### The distance to the site's neighbours and maximum gap near the Fermi level of point defects in crystals that contain aluminium from calculation

All values in the table were calculated with PBEsol in VASP 6.6.1 and give the distance to the site's neighbours and maximum gap near the Fermi level of 9 point defects in crystals that contain aluminium.

| crystal | crystal structure | defect | mean distance to neighbours (Å) | max. gap near the Fermi level (eV) |
|---|---|---|---|---|
| KAlSiO4 | P6_3 | 12.5% N | 1.7612 | 3.53 |
| AlAgSiO4 | I-4 | Ge-doped, cell of 35 atoms | 1.7785 | 1.83 |
| InAlN2 | P3m1 | 12.5% Si | 1.8302 | 0.43 |
| Al4Bi2O9 | Pbam | F-doped, cell of 30 atoms | 1.8683 | 2.23 |
| K2Al2Sb2O7 | P-3m1 | Sn-doped, cell of 26 atoms | 1.9665 | 2.31 |
| AlGa2InP4 | I-42m | Zn-doped, cell of 32 atoms | 2.3609 | 1.44 |
| Al2Ga3As2P3 | Cm | Ge-doped, cell of 30 atoms | 2.4289 | 1.15 |
| AlInSbAs | Pmm2 | 12.5% Ge | 2.5480 | 0.22 |
| Al3In5AsP7 | Cm | 10% Pb | 2.6957 | 0.35 |

- In the table, the largest distance to the site's neighbours belongs to Al3In5AsP7 with 10% Pb (2.6957 Å) and the smallest distance to the site's neighbours to KAlSiO4 with 12.5% N (1.7612 Å).
- The crystals with a larger maximum gap near the Fermi level mostly have a smaller distance to the site's neighbours.
- One exception is Sn-doped K2Al2Sb2O7, whose maximum gap near the Fermi level (2.31 eV) is larger than that of Ge-doped AlAgSiO4 (1.83 eV) while its distance to the site's neighbours (1.9665 Å) is larger than that of Ge-doped AlAgSiO4 (1.7785 Å).
- Likewise, Zn-doped AlGa2InP4 has a larger maximum gap near the Fermi level than InAlN2 with 12.5% Si (1.44 eV vs. 0.43 eV) but a larger distance to the site's neighbours (2.3609 Å vs. 1.8302 Å).
- The 3 crystals that contain arsenic have a mean distance to the site's neighbours of 2.5575 Å, the others one of 1.9276 Å.